Below are calculated density and formation energy for 15 crystals that contain silicon. The values come from PBEsol calculations run in VASP.

| crystal | structure | density (g/cm³) | formation energy (eV/atom) |
|---|---|---|---|
| HfSiO4 | Cmmm | 7.414 | -3.0635 |
| Gd2WSiO8 | I-4 | 7.634 | -3.0373 |
| CsLaSi2O6 | P4/mmm | 6.563 | -2.5202 |
| Ti3Si3N8 | P-6 | 3.342 | -1.2581 |
| Zr2HfTiSi8 | Amm2 | 5.605 | -0.7034 |
| Hf2Nb2Si3Ge | Pm | 9.006 | -0.6922 |
| Hf2NiPtSi4 | Pm | 10.309 | -0.6731 |
| Pt2Si | Pnma | 16.006 | -0.6622 |
| ZrNiSi2 | P4mm | 5.862 | -0.6056 |
| BePt2Si | Heusler | 13.955 | -0.5244 |
| Co2NiRu2Si10 | Cm | 5.444 | -0.4804 |
| AlFe6Si | R-3m | 7.406 | -0.2981 |
| Si4SnC | P1 | 3.730 | 0.2026 |
| Si3Sn3Pb4 | Cm | 6.653 | 0.2568 |
| CuSiB | P6_3/mmc | 4.868 | 0.3945 |

There is no clear relation between formation energy and density in this table. The formation energy of Hf2NiPtSi4 (-0.6731 eV/atom) is close to that of Pt2Si (-0.6622 eV/atom). Their densities, 10.309 g/cm³ and 16.006 g/cm³, are not. The mean density is 13.423 g/cm³ for the 3 crystals that contain platinum and 6.127 g/cm³ for all others. Of all entries, the density is highest for Pt2Si, at 16.006 g/cm³, and lowest for Ti3Si3N8, at 3.342 g/cm³.